## Table: work function and mean nearest-neighbour distance of films that contain bismuth

Here are work function and mean nearest-neighbour distance for 6 films that contain bismuth. None of these are measured. They were calculated with vdW-DF-cx in SIESTA.

\begin{tabular}{lrrrr}
\hline
crystal & crystal structure & film & work function (eV) & mean nearest-neighbour distance (Å) \\
\hline
SrBi3(111) & Cu3Au type & 14.4 Å & 3.55 & 3.47 \\
YBi(110) & rock salt & 13.2 Å & 3.62 & 3.09 \\
LuBi(001) & rock salt & 18.4 Å & 3.92 & 3.05 \\
Ga2BiSb(100) & – & 11 Å, Bi at the surface & 3.80 & 2.89 \\
GaBi(110) & zinc blende & 6.7 Å & 4.08 & 2.78 \\
VAlBi(0001) & P3\_112 & 4.8 Å & 3.81 & 2.56 \\
\hline
\end{tabular}

The largest work function in the table belongs to GaBi(110). The smallest belongs to SrBi3(111). Mean nearest-neighbour distance and work function tend to move in opposite directions. Where the mean nearest-neighbour distance is larger, the work function is usually smaller. LuBi(001) and Ga2BiSb(100) are one exception. The mean nearest-neighbour distance of LuBi(001) is larger (3.05 Å against 2.89 Å). But its work function is larger (3.92 eV against 3.80 eV).